Calculated band gaps of crystals that contain hafnium

This exercise uses 7 crystals that contain hafnium. Their band gaps come from calculations with HSE06@PBE in GPAW. The atomic positions and cells had already been relaxed with PBEsol. The mean atomic mass needs no calculation of the crystal. The formula is enough.

| crystal | structure | band gap (eV) | mean atomic mass (u) |
|---|---|---|---|
| HfPbSO2 | Pmm2 | 1.993 | 89.95 |
| HfPbO3 | P4mm | 3.268 | 86.74 |
| BaSrHf2O6 | Amm2 | 5.468 | 67.79 |
| HfSnO4 | P2/c | 5.162 | 60.20 |
| Sr2HfSnO6 | P4/mcc | 5.437 | 56.84 |
| HfSiO4 | P-3m1 | 5.465 | 45.10 |
| HfSi3O8 | C2 | 6.889 | 32.56 |

Crystals with a higher mean atomic mass mostly have a smaller band gap. Compare BaSrHf2O6 and Sr2HfSnO6. The mean atomic mass is higher for BaSrHf2O6, 67.79 u against 56.84 u. Still, the band gap of BaSrHf2O6 is larger, 5.468 eV against 5.437 eV. Of all the crystals, HfSi3O8 has the largest band gap. It is 6.889 eV. At the other end stands HfPbSO2, with 1.993 eV.